The table below lists the density, transverse speed of sound and Poisson's ratio of 18 crystals that contain lithium, calculated with SevenNet-l3i5 in SevenNet.

| crystal | structure | density (g/cm³) | transverse speed of sound (km/s) | Poisson's ratio |
|---|---|---|---|---|
| Li2TaNbO6 | P4/m | 5.4 | 4.12 | 0.235 |
| Li6BiAsO8 | P2 | 4.8 | 3.17 | 0.255 |
| Li2AlGaO4 | Pc | 3.3 | 3.85 | 0.262 |
| LiInSnO4 | Pmc2_1 | 5.7 | 3.01 | 0.279 |
| Li2TaNbO6 | Pmm2 | 4.9 | 3.40 | 0.291 |
| LiAlTe2 | R-3m | 4.8 | 1.92 | 0.291 |
| LiInSeS | I2_12_12_1 | 3.8 | 2.01 | 0.293 |
| LiHfTiBiO6 | R3 | 7.1 | 2.51 | 0.309 |
| Li2NbAsO6 | R3 | 4.3 | 2.81 | 0.315 |
| LiNi2Si | P6_3/mmc | 5.2 | 3.20 | 0.318 |
| NaLiS | half-Heusler | 1.7 | 2.60 | 0.338 |
| CaLiAlCu | F-43m | 3.2 | 2.32 | 0.344 |
| Li3La2YO6 | C2/m | 3.9 | 2.48 | 0.375 |
| LiBiO3 | R-3 | 6.7 | 1.57 | 0.379 |
| CaLiAlAu | F-43m | 5.9 | 1.49 | 0.381 |
| LiReO4 | Fd-3m | 4.9 | 1.36 | 0.388 |
| NaLiSe2 | P6_3/mmc | 3.4 | 1.14 | 0.406 |
| LiLaRu2O6 | P4/mmm | 6.0 | 2.28 | 0.413 |

In most cases, a crystal with a higher Poisson's ratio has a lower transverse speed of sound, though this should be read as a tendency rather than a strict rule. NaLiS is one case that doesn't fit. Its Poisson's ratio of 0.338 is higher than the 0.291 of LiAlTe2. Its transverse speed of sound of 2.60 km/s is higher than the 1.92 km/s of LiAlTe2. The crystals LiNi2Si and LiInSeS also go against the tendency. With 0.318 against 0.293, LiNi2Si has the higher Poisson's ratio of the two, but its transverse speed of sound (3.20 km/s) is higher than the 2.01 km/s of LiInSeS. Although the Poisson's ratio of Li2TaNbO6 (Pmm2), 0.291, is close to that of LiInSeS, 0.293, the transverse speed of sound of the two is clearly different: 3.40 km/s against 2.01 km/s.